The effective electron mass, band gap and formation energy of crystals of space group R3m that contain chlorine

This table brings together 7 crystals of space group R3m that contain chlorine and their effective electron mass, band gap and formation energy. The numbers come from PBEsol calculations run in Quantum ESPRESSO. Unlike the other columns, the mean atomic mass needs no calculation: it comes straight from the formula.

```
crystal      electron mass (mₑ)  band gap (eV)  mean atomic mass (u)  formation energy (eV/atom)
Sr2ClF3                    0.49          5.896                    45                     −3.5715
Pb2ClF3                    0.81          3.849                    84                     −2.0389
Li2Ag2BrCl3                0.34          2.346                    52                     −1.1004
NaAgBrCl                   0.29          2.104                    62                     −1.0715
CsClO3                     1.48          5.187                    43                     −0.8664
AlCuAsCl                   0.19          0.968                    50                     −0.4024
CoAgAsCl                   0.52          0.490                    69                     −0.1314
```

If you sort the crystals by band gap, the formation energy generally falls as you go, if not at every single step. Not every crystal fits, though. CsClO3 has a larger band gap than Li2Ag2BrCl3 (5.187 eV against 2.346 eV), yet a higher formation energy (−0.8664 eV/atom against −1.1004 eV/atom). Of all the crystals in the table, Sr2ClF3 has the largest band gap at 5.896 eV, while CoAgAsCl has the smallest band gap at 0.490 eV. Band gaps calculated with PBEsol are usually smaller than measured ones.